# Density, formation energy and mean nearest-neighbour distance of crystals of space group C2/m

Calculations with PBEsol in VASP 6.6.1 gave the density, formation energy and mean nearest-neighbour distance listed here for 12 crystals of space group C2/m. Mean atomic masses come from the formulas, not from the calculations.

```
crystal,mean atomic mass (u),density (g/cm³),formation energy (eV/atom),mean nearest-neighbour distance (Å)
NbW4,165.65,17.20,-0.06,2.725
Hf2Ta3O10,70.65,11.42,-2.90,2.110
SnPb5Se6,135.71,8.04,-0.52,3.010
Pb2OF5,65.67,6.81,-1.83,2.113
AlGaInTe3,99.05,6.29,-0.25,2.901
YGaInAs3,83.04,6.28,-0.40,2.735
Sr2TaAlSe6,85.70,5.81,-1.15,2.631
TiAgS2,54.96,4.99,-0.96,2.381
Sc3Al2GaN6,28.55,4.69,-1.39,2.124
Al5In,41.62,3.87,0.08,2.834
MgSc,34.63,2.49,0.01,3.153
Ca2MgC3N6,18.71,2.39,-0.86,1.515
```

Where the mean atomic mass is higher, the density is mostly higher too. AlGaInTe3 departs from this pattern relative to Hf2Ta3O10. Its mean atomic mass is higher, 99.05 u against 70.65 u, while its density is lower, 6.29 g/cm³ against 11.42 g/cm³. Although its atoms are heavier, AlGaInTe3 is less dense than Hf2Ta3O10. The reason is the volume per atom: 26.147 Å³ for AlGaInTe3 against 10.275 Å³ for Hf2Ta3O10. Density is mean atomic mass over volume per atom, and here the volume outweighs the mass.

Calculations of this kind do not show whether all of these crystals can be made. Some exist only on paper.